The table below covers 10 point defects in crystals that contain sulfur. Its columns give the change in volume per atom and distance to the site's neighbours. None of these values was measured. They come from rev-vdW-DF2 calculations in VASP.

```
crystal    crystal structure                      defect  change in volume (%)  mean distance to neighbours (Å)
W2SeS3                P2_1/m                     16.7% N                -1.718                             2.02
VMo3SeS7                P3m1                    16.7% Cr                -1.328                             2.32
SbSI                    Pnma  Ge-doped, cell of 24 atoms                -0.784                             2.46
HfSnS4                  P3m1  In-doped, cell of 24 atoms                -0.737                             2.63
W4Te5S3                   Pm                    12.5% Ta                 0.431                             2.75
TiSnSe2S2               P3m1  Cl-doped, cell of 24 atoms                 0.809                             2.76
Mo2Te3S                P-3m1  Nb-doped, cell of 36 atoms                 0.225                             2.76
WMo3Te4S4               P3m1  Sb-doped, cell of 36 atoms                -0.356                             2.78
Mo4Te6SeS                 Pm  In-doped, cell of 24 atoms                 3.775                             2.98
TiSnSeS3                P3m1                    16.7% Bi                 4.445                             3.07
```

In most cases a larger distance to the site's neighbours goes with a larger change in volume per atom. Compare Sb-doped WMo3Te4S4 with W4Te5S3 with 12.5% Ta. The distance to the site's neighbours is 2.78 Å for Sb-doped WMo3Te4S4 and 2.75 Å for W4Te5S3 with 12.5% Ta. By the tendency, you would expect the opposite of what we find: the change in volume per atom of Sb-doped WMo3Te4S4 is smaller, -0.356 % against 0.431 %. The change in volume per atom spans a range from -1.718 % for W2SeS3 with 16.7% N to 4.445 % for TiSnSeS3 with 16.7% Bi.